### Electron affinity and minimum direct gap across films with (110) faces

Here is a table of 11 films with (110) faces with their electron affinity and minimum direct gap, all calculated with rSCAN in GPAW. Before these calculations, the structures had been relaxed with a different method, PBEsol.

| crystal | crystal structure | film | electron affinity (eV) | minimum direct gap (eV) |
|---|---|---|---|---|
| AlP(110) | zinc blende | 5.8 Å | 5.3 | 0.76 |
| GaCuSe2(110) | I-42d | 4.0 Å | 3.7 | 2.16 |
| Ge(110) | diamond | 8.0 Å, H-capped | 3.4 | 1.49 |
| GeS2(110) | I-42d | 9.8 Å | 4.7 | 2.26 |
| GaP(110) | zinc blende | 11.6 Å | 4.3 | 2.05 |
| SiGe(110) | zinc blende | 15.7 Å, H-capped | 3.5 | 1.09 |
| LiCl(110) | rock salt | 12.6 Å | 1.2 | 5.82 |
| ZnSnAs2(110) | I-42d | 8.3 Å | 4.5 | 1.05 |
| Na2Te(110) | antifluorite | 10.2 Å | 2.4 | 2.58 |
| LiH(110) | rock salt | 4.2 Å | 1.2 | 3.28 |
| CdTe(110) | zinc blende | 11.4 Å | 3.8 | 1.72 |

In most cases, a crystal whose electron affinity is larger has a minimum direct gap that is smaller. The trend does not hold everywhere. GeS2(110) has a larger electron affinity than SiGe(110) (4.7 eV vs. 3.5 eV), and still its minimum direct gap (2.26 eV) is larger than that of SiGe(110) (1.09 eV).